### Crystals that contain beryllium: volume per atom and density

We look at the volume per atom and density of 16 crystals that contain beryllium. The numbers are calculated, not measured. The method is PBE, and the program is VASP. Mean atomic mass needs no calculation of the crystal. The formula fixes it.

| crystal | structure | volume per atom (Å³) | density (g/cm³) | mean atomic mass (u) |
|---|---|---|---|---|
| Li2Be3C2 | P-3m1 | 11.4 | 1.35 | 9.28 |
| BeB | Pm | 7.7 | 2.14 | 9.91 |
| Mg2BeS3 | Cmc2_1 | 19.8 | 2.15 | 25.63 |
| Be2Si | I4_1/amd | 11.2 | 2.27 | 15.37 |
| Be2Cl3 | P-3m1 | 17.3 | 2.39 | 24.87 |
| BeHN2 | R-3m | 6.1 | 2.59 | 9.51 |
| BeC | Cmcm | 6.6 | 2.65 | 10.51 |
| KBe4I | P4/mmm | 19.4 | 2.88 | 33.67 |
| Be2CdS2 | Cmmm | 19.2 | 3.37 | 38.91 |
| Be2Se | Cm | 15.4 | 3.49 | 32.33 |
| Be5Te2 | R-3m | 17.8 | 4.01 | 42.89 |
| ZnBe2Se3 | Cc | 19.4 | 4.57 | 53.39 |
| Zn2BeSe3 | Imm2 | 21.4 | 4.88 | 62.78 |
| DyBe | R-3m | 22.6 | 6.30 | 85.76 |
| Be2Au | antifluorite | 13.7 | 8.69 | 71.66 |
| Nb2BeCuAg12 | P1 | 17.2 | 9.38 | 97.05 |

The mean atomic mass and the volume per atom tend to go together. A higher mean atomic mass mostly comes with a larger volume per atom. One exception is Be2Au against Mg2BeS3. Be2Au has the higher mean atomic mass (71.66 u against 25.63 u). Yet its volume per atom is smaller: 13.7 Å³ against 19.8 Å³.